## Worked example: formation energy, mean nearest-neighbour distance and longitudinal speed of sound for crystals of space group R3

The formation energy, mean nearest-neighbour distance and longitudinal speed of sound of 13 crystals of space group R3 are given below. These values come from calculations with MACE-MPA-0 in MACE 0.3.16. One column is not a calculated result. The mean atomic mass follows from the formula of each crystal.

```json
[
  {"crystal": "Mg2TiGeO6", "formation energy (eV/atom)": -2.6731, "mean nearest-neighbour distance (Å)": 1.918, "mean atomic mass (u)": 26.5, "longitudinal speed of sound (km/s)": 7.9},
  {"crystal": "TiZn2GeO6", "formation energy (eV/atom)": -2.0907, "mean nearest-neighbour distance (Å)": 1.923, "mean atomic mass (u)": 34.7, "longitudinal speed of sound (km/s)": 7.2},
  {"crystal": "TiAlGa2O6", "formation energy (eV/atom)": -2.4988, "mean nearest-neighbour distance (Å)": 1.930, "mean atomic mass (u)": 31.0, "longitudinal speed of sound (km/s)": 7.5},
  {"crystal": "LuAl2GaO6", "formation energy (eV/atom)": -2.9897, "mean nearest-neighbour distance (Å)": 1.930, "mean atomic mass (u)": 39.5, "longitudinal speed of sound (km/s)": 6.9},
  {"crystal": "Cu2GeSnO6", "formation energy (eV/atom)": -1.2366, "mean nearest-neighbour distance (Å)": 1.976, "mean atomic mass (u)": 41.4, "longitudinal speed of sound (km/s)": 6.2},
  {"crystal": "Gd2AlGaO6", "formation energy (eV/atom)": -3.0016, "mean nearest-neighbour distance (Å)": 2.015, "mean atomic mass (u)": 50.7, "longitudinal speed of sound (km/s)": 5.8},
  {"crystal": "Si5Ge2SnC4", "formation energy (eV/atom)": 0.2514, "mean nearest-neighbour distance (Å)": 2.024, "mean atomic mass (u)": 37.7, "longitudinal speed of sound (km/s)": 6.7},
  {"crystal": "MgZr2ZnO6", "formation energy (eV/atom)": -2.9337, "mean nearest-neighbour distance (Å)": 2.050, "mean atomic mass (u)": 36.8, "longitudinal speed of sound (km/s)": 6.7},
  {"crystal": "Hf2ZnHgO6", "formation energy (eV/atom)": -2.5263, "mean nearest-neighbour distance (Å)": 2.059, "mean atomic mass (u)": 71.9, "longitudinal speed of sound (km/s)": 3.7},
  {"crystal": "KNaSb2O6", "formation energy (eV/atom)": -1.7776, "mean nearest-neighbour distance (Å)": 2.109, "mean atomic mass (u)": 40.2, "longitudinal speed of sound (km/s)": 4.5},
  {"crystal": "NaSn2BiO6", "formation energy (eV/atom)": -1.6922, "mean nearest-neighbour distance (Å)": 2.133, "mean atomic mass (u)": 56.5, "longitudinal speed of sound (km/s)": 5.1},
  {"crystal": "Ru8SiGe7", "formation energy (eV/atom)": -0.3328, "mean nearest-neighbour distance (Å)": 2.463, "mean atomic mass (u)": 84.1, "longitudinal speed of sound (km/s)": 5.5},
  {"crystal": "ScAl2GaSe6", "formation energy (eV/atom)": -0.8678, "mean nearest-neighbour distance (Å)": 2.561, "mean atomic mass (u)": 64.2, "longitudinal speed of sound (km/s)": 4.5}
]
```

The highest longitudinal speed of sound in the table belongs to Mg2TiGeO6, at 7.9 km/s. The lowest belongs to Hf2ZnHgO6, at 3.7 km/s. Compare any two crystals in the table. In most cases, the one with the higher longitudinal speed of sound has the lower mean atomic mass. An example against the trend is Ru8SiGe7 compared with KNaSb2O6. With 5.5 km/s against 4.5 km/s, Ru8SiGe7 has the higher longitudinal speed of sound. Its mean atomic mass, however, is higher: 84.1 u against 40.2 u.